For 8 sulfur-doped crystals that contain phosphorus I calculated the maximum gap near the Fermi level, change in volume per atom and distance to the site's neighbours with PBEsol, using the unnamed plane-wave code, and the following table sets out the results.

<table>
<tr><th>crystal</th><th>crystal structure</th><th>defect</th><th>max. gap near the Fermi level (eV)</th><th>change in volume (%)</th><th>mean distance to neighbours (Å)</th></tr>
<tr><td>Al4SbP3</td><td>Cm</td><td>S-doped, cell of 32 atoms</td><td>0.6</td><td>−0.63</td><td>2.4246</td></tr>
<tr><td>MgSiP2</td><td>I-42d</td><td>S-doped, cell of 40 atoms</td><td>1.1</td><td>−0.53</td><td>2.3005</td></tr>
<tr><td>Al3CuP2Se2</td><td>P-4m2</td><td>S-doped, cell of 32 atoms</td><td>0.7</td><td>−0.46</td><td>2.4255</td></tr>
<tr><td>Al4AsP3</td><td>Amm2</td><td>S-doped, cell of 48 atoms</td><td>1.1</td><td>−0.42</td><td>2.4398</td></tr>
<tr><td>AlInAsP</td><td>R3m</td><td>S-doped, +3% biaxial strain in the (0001) plane, cell of 28 atoms</td><td>0.5</td><td>0.00</td><td>2.5974</td></tr>
<tr><td>Al3Ga2InAs3P3</td><td>Cm</td><td>S-doped, cell of 36 atoms</td><td>1.1</td><td>0.21</td><td>2.4927</td></tr>
<tr><td>B3P2N</td><td>Cmc2_1</td><td>S-doped, cell of 48 atoms</td><td>1.4</td><td>2.40</td><td>1.8839</td></tr>
<tr><td>PH4F</td><td>P6_3mc</td><td>S-doped, cell of 36 atoms</td><td>4.3</td><td>5.35</td><td>1.3879</td></tr>
</table>

Of the crystals in the table, S-doped AlInAsP has the largest distance to the site's neighbours (2.5974 Å) and S-doped PH4F the smallest (1.3879 Å). Where the distance to the site's neighbours is larger, the maximum gap near the Fermi level is mostly smaller. Not every pair fits. For S-doped Al3Ga2InAs3P3 and S-doped Al4SbP3 the distance to the site's neighbours is 2.4927 Å and 2.4246 Å, the maximum gap near the Fermi level 1.1 eV and 0.6 eV, so S-doped Al3Ga2InAs3P3 has the larger maximum gap near the Fermi level in spite of its larger distance to the site's neighbours. The mean distance to the site's neighbours is 2.4760 Å for the 5 crystals that contain aluminium and 1.8574 Å for all others.